**Results for films with (010) faces that contain phosphorus: electron affinity and band gap**

Calculated electron affinity and band gap for 9 films with (010) faces that contain phosphorus are tabulated here. Method: PBE, program: SIESTA. The crystal structures had been relaxed with PBEsol before these calculations.

```
crystal	crystal structure	film	electron affinity (eV)	band gap (eV)
Al2Ga3AsP4(010)	Cm	3.9 Å	3.61	1.948
AlIn4Sb2P3(010)	R3m	8.6 Å	3.77	1.098
AlGaAsP(010)	Pmc2_1	6.8 Å	3.80	1.214
Al3In2As4P(010)	Imm2	8.2 Å	4.00	1.009
AlGaIn2As3P(010)	Cm	10.3 Å	4.04	0.937
Si2P2S(010)	Cmc2_1	6.3 Å	4.04	0.874
AlBP2(010)	Cm	6.6 Å	4.23	0.873
Al6SbAs3P2(010)	Cm	12.1 Å	4.24	0.706
Ga2InP3(010)	Imm2	17.7 Å	4.25	0.864
```

The band gap tends to fall as the electron affinity rises, with some exceptions. Not every pair follows this. For AlGaAsP(010) the electron affinity is 3.80 eV, for AlIn4Sb2P3(010) it is 3.77 eV, yet the band gap of AlGaAsP(010), at 1.214 eV, is larger than the 1.098 eV of AlIn4Sb2P3(010).

The band gap ranges from 0.706 eV for Al6SbAs3P2(010) to 1.948 eV for Al2Ga3AsP4(010). The mean band gap is 1.241 eV among the 4 crystals that contain gallium and 0.912 eV among the rest.